Calculated values of mean nearest-neighbour distance and band gap for crystals of space group Im-3m that contain tin

The table collects the calculated mean nearest-neighbour distance and band gap of 11 crystals of space group Im-3m that contain tin, obtained with PBEsol as implemented in VASP. Compared with measurements, band gaps from PBEsol are usually too small.

| crystal | mean nearest-neighbour distance (Å) | band gap (eV) |
|---|---|---|
| Ca12Si3SnO4 | 2.54 | 0.00 |
| Cs4SnPb3Br12 | 3.15 | 1.07 |
| BaSr3Sn4O12 | 2.21 | 1.15 |
| Cs4Sn3PbCl12 | 2.99 | 0.83 |
| Ca12SiSn3O4 | 2.57 | 0.00 |
| Cs4SnPb3Cl12 | 3.02 | 1.44 |
| Pt3Sn7 | 2.79 | 0.00 |
| Cs4Sn3PbI12 | 3.34 | 0.38 |
| Cs4SnPb3I12 | 3.37 | 0.88 |
| Pd3Sn7 | 2.81 | 0.00 |
| Ba3SrSn4O12 | 2.23 | 0.84 |

A clear correlation between mean nearest-neighbour distance and band gap is not found in the present data. Nearly matching mean nearest-neighbour distances (2.99 Å and 3.02 Å) are found for Cs4Sn3PbCl12 and Cs4SnPb3Cl12, yet their band gaps of 0.83 eV and 1.44 eV are clearly distinct. The mean nearest-neighbour distance is largest for Cs4SnPb3I12 (3.37 Å) and smallest for BaSr3Sn4O12 (2.21 Å). The mean nearest-neighbour distance grows monotonically as one element is moved down its group: Cs4SnPb3Cl12 3.02 Å, Cs4SnPb3Br12 3.15 Å, Cs4SnPb3I12 3.37 Å.